### Calculated mean nearest-neighbour distance and density of crystals that contain hafnium

The table lists 14 crystals that contain hafnium. For each, it gives the mean nearest-neighbour distance and density. The values were calculated with PET-OMAD-S+D3(BJ) in UPET. A calculation of this kind says nothing on whether a crystal can be made. Some of these are known only on paper.

| crystal | structure | mean nearest-neighbour distance (Å) | density (g/cm³) |
|---|---|---|---|
| HfSiO4 | Cmmm | 1.84 | 7.50 |
| ZrHf2SiO8 | Amm2 | 1.90 | 8.06 |
| HfSnO4 | F-43m | 1.92 | 3.44 |
| Zr2HfTiO8 | I-42m | 1.97 | 7.00 |
| HfO2 | Pbca | 2.03 | 9.18 |
| HfSn3O8 | Cmmm | 2.06 | 7.59 |
| ZrHf3O8 | C2/m | 2.07 | 8.49 |
| Ba2HfTiO6 | Fm-3m | 2.15 | 7.55 |
| HfCl2F2 | Cmmm | 2.16 | 3.76 |
| HfBr2F2 | Cmmm | 2.22 | 4.63 |
| Ba2HfPbO6 | P4/mmm | 2.25 | 8.53 |
| HfNCl | R-3m | 2.29 | 7.86 |
| HfI2F2 | Cmmm | 2.31 | 5.32 |
| ZrHfSi2Se2 | Imma | 2.63 | 7.82 |

No clear pattern connected density with mean nearest-neighbour distance among these crystals. ZrHfSi2Se2 had the largest mean nearest-neighbour distance in the table, 2.63 Å. HfSiO4 had the smallest, 1.84 Å.